For 14 point defects in crystals that contain niobium, the density of states near the Fermi level, defect formation energy and maximum shift of a host atom listed here were obtained from calculations with r2SCAN+D3(BJ), carried out in the unnamed code.

| crystal | crystal structure | defect | DOS within 0.4 eV of the Fermi level (states/eV per atom) | defect formation energy (eV) | max. shift of a host atom (Å) |
|---|---|---|---|---|---|
| NbWSeS3 | Cm | S vacancy (site 6 of 6), cell of 23 atoms | 0.340 | 3.4 | 0.19 |
| NbSeS | Pm | H interstitial, cell of 37 atoms | 0.518 | −0.6 | 0.13 |
| TiNb2PtS8 | P3m1 | Nb vacancy (site 1 of 2), cell of 35 atoms | 0.388 | 5.6 | 0.22 |
| NbWMo2S8 | Cm | S vacancy (site 6 of 8), cell of 23 atoms | 0.228 | 3.2 | 0.06 |
| TiNbS4 | P-6m2 | Nb vacancy, cell of 23 atoms | 0.433 | 6.2 | 0.09 |
| Nb3Mo13 | Pm-3m | Nb vacancy, cell of 31 atoms | 0.619 | 3.9 | 0.04 |
| Nb6BC3 | Amm2 | B-on-C antisite (next to 1 C and 8 Nb), cell of 30 atoms | 0.364 | −1.2 | 0.33 |
| TaNb3VN5 | P3m1 | Nb vacancy (site 3 of 3), cell of 39 atoms | 0.221 | 4.3 | 0.16 |
| Nb2Se3S | P3m1 | Nb vacancy (next to 6 Se), cell of 23 atoms | 0.539 | 4.6 | 0.08 |
| NbMoN2 | P-6m2 | Mo-on-Nb antisite, cell of 48 atoms | 0.547 | 1.8 | 0.03 |
| NbMoS4 | P-6m2 | Mo vacancy, −1.2% biaxial strain in the (0001) plane, cell of 23 atoms | 0.671 | 7.2 | 0.06 |
| ZrHf2Nb2S10 | Cm | Hf-on-Nb antisite (site 1 of 2), cell of 30 atoms | 0.233 | −1.8 | 0.08 |
| NbCuPd6 | P4/mmm | Pd vacancy (next to 4 Nb and 8 Pd), cell of 31 atoms | 0.662 | 1.9 | 0.07 |
| Nb10Si6C | P-31m | Nb vacancy (site 3 of 3), cell of 33 atoms | 0.435 | 4.1 | 0.12 |

The density of states near the Fermi level and the defect formation energy do not appear to be related in any systematic way here.

Only neutral defects are treated, and the pure elements serve as the reservoirs with which atoms are exchanged.